### Comparison of films with (100) faces by calculated density of states near the Fermi level and work function

The table reports density of states near the Fermi level and work function for 16 films with (100) faces. These values were not measured but calculated, with PBE in SIESTA. Prior to these calculations, the structures were relaxed with PBEsol.

```
crystal         crystal structure                    film  DOS within 0.2 eV of the Fermi level (states/eV per atom)  work function (eV)
NiCu2Sn(100)               Pmn2_1                   4.3 Å                                                       0.59               4.431
CoNiIrSi6(100)               Imm2                   5.7 Å                                                       0.42               4.720
TiGa3(100)                 I4/mmm                   3.7 Å                                                       0.85               3.812
TlCu2Se2(100)              I4/mmm                   3.8 Å                                                       0.36               4.876
La2Sb(100)                 I4/mmm                   6.9 Å                                                       1.46               2.080
Co2NiSi6(100)              I4/mmm                   3.8 Å                                                       0.47               4.559
LaIrSi3(100)                 I4mm                   6.4 Å                                                       0.37               3.821
TaNb(100)                    Cmmm                   4.9 Å                                                       0.83               3.002
ZrTiSi2(100)               Pmn2_1                   3.7 Å                                                       0.73               3.779
WSiGe(100)                   I4mm                   4.9 Å                                                       0.47               4.616
Cu3Sn(100)                   Pmmn                   6.4 Å                                                       0.36               4.446
FeCo(100)                    Cmmm                   4.2 Å                                                       1.31               3.521
TaNbN2(100)                  Imm2                   8.8 Å                                                       0.48               3.824
MnCu2Sn(100)                 Ama2                   6.4 Å                                                       0.73               4.237
InTlPd6(100)                    –  8 Å, Tl at the surface                                                       0.56               4.426
WMo(100)                     Cmmm                   9.4 Å                                                       0.98               3.378
```

A similar work function does not imply a similar density of states near the Fermi level, as shown by TiGa3(100) (3.812 eV, 0.85 states/eV per atom) and LaIrSi3(100) (3.821 eV, 0.37 states/eV per atom). Across the table, a larger work function mostly coincides with a lower density of states near the Fermi level. An exception to this tendency is provided by NiCu2Sn(100) and LaIrSi3(100): NiCu2Sn(100) has the larger work function of the two (4.431 eV against 3.821 eV), yet its density of states near the Fermi level (0.59 states/eV per atom) is higher than that of LaIrSi3(100) (0.37 states/eV per atom).